## Computed shear modulus, maximum zone-centre phonon frequency without LO shift and effective hole mass for a set of crystals of space group I-4m2

Table 1 gives calculated values of shear modulus, maximum zone-centre phonon frequency without LO shift and effective hole mass for 13 crystals of space group I-4m2. The calculations used PBEsol and were run in VASP 6.6.1.

```json
[
  {"crystal": "AlGa2Sb2P", "shear modulus (GPa)": 34.2, "max. phonon at Γ, no LO shift (cm⁻¹)": 351.91, "hole mass (mₑ)": 0.111},
  {"crystal": "Al2Ga2InAs5", "shear modulus (GPa)": 37.4, "max. phonon at Γ, no LO shift (cm⁻¹)": 373.71, "hole mass (mₑ)": 0.117},
  {"crystal": "Cd3Se2S", "shear modulus (GPa)": 16.0, "max. phonon at Γ, no LO shift (cm⁻¹)": 257.79, "hole mass (mₑ)": 0.183},
  {"crystal": "Al2Ga2B3As7", "shear modulus (GPa)": 58.0, "max. phonon at Γ, no LO shift (cm⁻¹)": 598.71, "hole mass (mₑ)": 0.188},
  {"crystal": "Al2In3P5", "shear modulus (GPa)": 36.7, "max. phonon at Γ, no LO shift (cm⁻¹)": 423.07, "hole mass (mₑ)": 0.232},
  {"crystal": "Ga2BP3", "shear modulus (GPa)": 68.2, "max. phonon at Γ, no LO shift (cm⁻¹)": 647.79, "hole mass (mₑ)": 0.234},
  {"crystal": "Al2GaP2N", "shear modulus (GPa)": 58.5, "max. phonon at Γ, no LO shift (cm⁻¹)": 507.33, "hole mass (mₑ)": 0.258},
  {"crystal": "Zn2CdS3", "shear modulus (GPa)": 26.9, "max. phonon at Γ, no LO shift (cm⁻¹)": 317.16, "hole mass (mₑ)": 0.331},
  {"crystal": "Al3P2N", "shear modulus (GPa)": 53.9, "max. phonon at Γ, no LO shift (cm⁻¹)": 529.72, "hole mass (mₑ)": 0.370},
  {"crystal": "B3AsN2", "shear modulus (GPa)": 221.1, "max. phonon at Γ, no LO shift (cm⁻¹)": 990.63, "hole mass (mₑ)": 0.399},
  {"crystal": "Ga2InB2N5", "shear modulus (GPa)": 128.9, "max. phonon at Γ, no LO shift (cm⁻¹)": 975.67, "hole mass (mₑ)": 0.462},
  {"crystal": "Be4CdSe3S2", "shear modulus (GPa)": 41.3, "max. phonon at Γ, no LO shift (cm⁻¹)": 602.24, "hole mass (mₑ)": 0.711},
  {"crystal": "Ti2SiGeO8", "shear modulus (GPa)": 91.2, "max. phonon at Γ, no LO shift (cm⁻¹)": 975.11, "hole mass (mₑ)": 2.000}
]
```

At 221.1 GPa, the shear modulus of B3AsN2 is the highest in the set. At 16.0 GPa, that of Cd3Se2S is the lowest. Where the maximum zone-centre phonon frequency without LO shift is higher, the shear modulus is usually higher as well.

One exception concerns Be4CdSe3S2 and Al2GaP2N. Of the two, Be4CdSe3S2 has the higher maximum zone-centre phonon frequency without LO shift, at 602.24 cm⁻¹ compared with 507.33 cm⁻¹. Its shear modulus of 41.3 GPa is nevertheless lower than the 58.5 GPa found for Al2GaP2N. Crystals that contain boron number 4 in this table. Their mean shear modulus is 119.0 GPa, compared with 44.0 GPa for the others. A similar maximum zone-centre phonon frequency without LO shift does not imply a similar shear modulus. B3AsN2 and Ga2InB2N5 have maximum zone-centre phonon frequencies without LO shift of 990.63 cm⁻¹ and 975.67 cm⁻¹ but shear moduli of 221.1 GPa and 128.9 GPa.